**Computed values for films with (11-20) faces that contain carbon: mean nearest-neighbour distance and surface energy**

Calculated with PET-OMat-S in UPET, the mean nearest-neighbour distance and surface energy of 8 films with (11-20) faces that contain carbon are set out below.

```
crystal         crystal structure   film  mean nearest-neighbour distance (Å)  surface energy (J/m²)
CaBe2CS(11-20)               P3m1  5.1 Å                                 1.95                  0.755
Rb2PdC2(11-20)              P-3m1  8.2 Å                                 2.12                  0.286
BaHfCCl(11-20)                R3m  5.4 Å                                 2.37                  0.497
Si3C(11-20)                  P3m1  5.1 Å                                 1.98                  0.911
Si2GeC(11-20)                P3m1  8.7 Å                                 2.01                  0.755
ZnAl3C3(11-20)                R3m  6.8 Å                                 1.96                  1.718
Si2C(11-20)                  P3m1  9.6 Å                                 1.95                  1.198
Ge3C(11-20)                 P-6m2  9.0 Å                                 2.11                 -0.095
```

A nearly identical mean nearest-neighbour distance need not mean a similar surface energy, as CaBe2CS(11-20) (1.95 Å, 0.755 J/m²) and ZnAl3C3(11-20) (1.96 Å, 1.718 J/m²) show. There is a general tendency for a larger mean nearest-neighbour distance to be accompanied by a lower surface energy. One departure from the tendency involves BaHfCCl(11-20) and Ge3C(11-20). Although BaHfCCl(11-20) has the larger mean nearest-neighbour distance of the two, at 2.37 Å against 2.11 Å, its surface energy of 0.497 J/m² is higher than the -0.095 J/m² of Ge3C(11-20).